We use UPET to calculate, with PET-OMat-S, the formation energy, density and mean nearest-neighbour distance of 9 crystals of space group R3m. The table collects the results. We obtain the mean atomic mass from the formula alone, not from the calculations.

```
crystal      mean atomic mass (u)  formation energy (eV/atom)  density (g/cm³)  mean nearest-neighbour distance (Å)
GdB3C3                         32                       −0.12             5.37                                1.663
Ga2AsN                         57                       −0.09             5.47                                2.137
Sc2Ni2SnS                      60                       −0.76             5.64                                2.481
Zn2Cd5S7                       66                       −0.67             4.46                                2.476
Mg2Zn5CdSe8                    70                       −0.82             4.61                                2.512
AlBiAsP                        85                       −0.09             5.08                                2.570
Ga5Bi2Sb3                     113                       −0.06             5.96                                2.717
AgSbTe2                       121                        0.01             5.43                                2.862
InAg2BiSb2                    131                        0.07             7.87                                2.968
```

The formation energy ranges from −0.82 eV/atom for Mg2Zn5CdSe8 to 0.07 eV/atom for InAg2BiSb2. Where the mean atomic mass is higher, the formation energy tends to be higher too.

Mg2Zn5CdSe8 and GdB3C3 break the tendency. The mean atomic mass is higher for Mg2Zn5CdSe8 (70 u, against 32 u), while the formation energy is lower for Mg2Zn5CdSe8 (−0.82 eV/atom, against −0.12 eV/atom). If we take the 3 crystals that contain antimony, their formation energy averages 0.01 eV/atom. The rest average −0.42 eV/atom.